I calculated the band gap, surface energy, mean nearest-neighbour distance and electron affinity of 13 films with (001) faces that contain oxygen with LDA, using CP2K 2026.2, and collected the results in the following table.

```json
[
  {"crystal": "SnSO(001)", "crystal structure": "P2_13", "film": "8.6 Å", "band gap (eV)": 0.63, "surface energy (J/m²)": 0.8, "mean nearest-neighbour distance (Å)": 2.11, "electron affinity (eV)": 5.50},
  {"crystal": "NaSbO2(001)", "crystal structure": "C2/c", "film": "8.7 Å", "band gap (eV)": 1.61, "surface energy (J/m²)": 0.6, "mean nearest-neighbour distance (Å)": 2.05, "electron affinity (eV)": 3.19},
  {"crystal": "SnO2(001)", "crystal structure": "Pbcn", "film": "10.5 Å", "band gap (eV)": 0.64, "surface energy (J/m²)": 1.8, "mean nearest-neighbour distance (Å)": 1.99, "electron affinity (eV)": 7.04},
  {"crystal": "TiO2(001)", "crystal structure": "I4_1/amd", "film": "4.9 Å", "band gap (eV)": 1.74, "surface energy (J/m²)": 1.4, "mean nearest-neighbour distance (Å)": 1.90, "electron affinity (eV)": 4.61},
  {"crystal": "ZrTiO4(001)", "crystal structure": "P2/c", "film": "5.2 Å", "band gap (eV)": 2.93, "surface energy (J/m²)": 1.3, "mean nearest-neighbour distance (Å)": 1.90, "electron affinity (eV)": 3.42},
  {"crystal": "CaMoO4(001)", "crystal structure": "I4_1/a", "film": "11.3 Å", "band gap (eV)": 3.17, "surface energy (J/m²)": 0.7, "mean nearest-neighbour distance (Å)": 1.87, "electron affinity (eV)": 4.48},
  {"crystal": "Ga2O3(001)", "crystal structure": "C2/m", "film": "11.4 Å", "band gap (eV)": 1.12, "surface energy (J/m²)": 1.5, "mean nearest-neighbour distance (Å)": 1.84, "electron affinity (eV)": 6.07},
  {"crystal": "GeO2(001)", "crystal structure": "rutile", "film": "8.7 Å", "band gap (eV)": 0.78, "surface energy (J/m²)": 2.4, "mean nearest-neighbour distance (Å)": 1.79, "electron affinity (eV)": 6.36},
  {"crystal": "AlGaO3(001)", "crystal structure": "C2/m", "film": "11.1 Å", "band gap (eV)": 1.93, "surface energy (J/m²)": 1.6, "mean nearest-neighbour distance (Å)": 1.77, "electron affinity (eV)": 5.08},
  {"crystal": "Al2O3(001)", "crystal structure": "C2/m", "film": "10.9 Å", "band gap (eV)": 2.96, "surface energy (J/m²)": 1.9, "mean nearest-neighbour distance (Å)": 1.75, "electron affinity (eV)": 3.94},
  {"crystal": "Al2Ge2O7(001)", "crystal structure": "C2/c", "film": "13.7 Å", "band gap (eV)": 3.66, "surface energy (J/m²)": 1.5, "mean nearest-neighbour distance (Å)": 1.72, "electron affinity (eV)": 4.42},
  {"crystal": "BiPO4(001)", "crystal structure": "Cmcm", "film": "10.8 Å", "band gap (eV)": 3.63, "surface energy (J/m²)": 0.5, "mean nearest-neighbour distance (Å)": 1.67, "electron affinity (eV)": 3.88},
  {"crystal": "SiGeO4(001)", "crystal structure": "P2_1/c", "film": "4.7 Å", "band gap (eV)": 4.57, "surface energy (J/m²)": 1.4, "mean nearest-neighbour distance (Å)": 1.63, "electron affinity (eV)": 3.85}
]
```

The largest band gap in the table was found for SiGeO4(001), at 4.57 eV, while the smallest band gap was that of SnSO(001), at 0.63 eV. I found that a larger band gap usually went together with a smaller mean nearest-neighbour distance. An exception to this was ZrTiO4(001): its band gap (2.93 eV) was larger than that of GeO2(001) (0.78 eV), but its mean nearest-neighbour distance (1.90 Å) was larger than that of GeO2(001) (1.79 Å). Another exception was CaMoO4(001) compared with AlGaO3(001). With 3.17 eV, CaMoO4(001) had the larger band gap (against 1.93 eV for AlGaO3(001)), yet we obtained a larger mean nearest-neighbour distance for CaMoO4(001), 1.87 Å against 1.77 Å.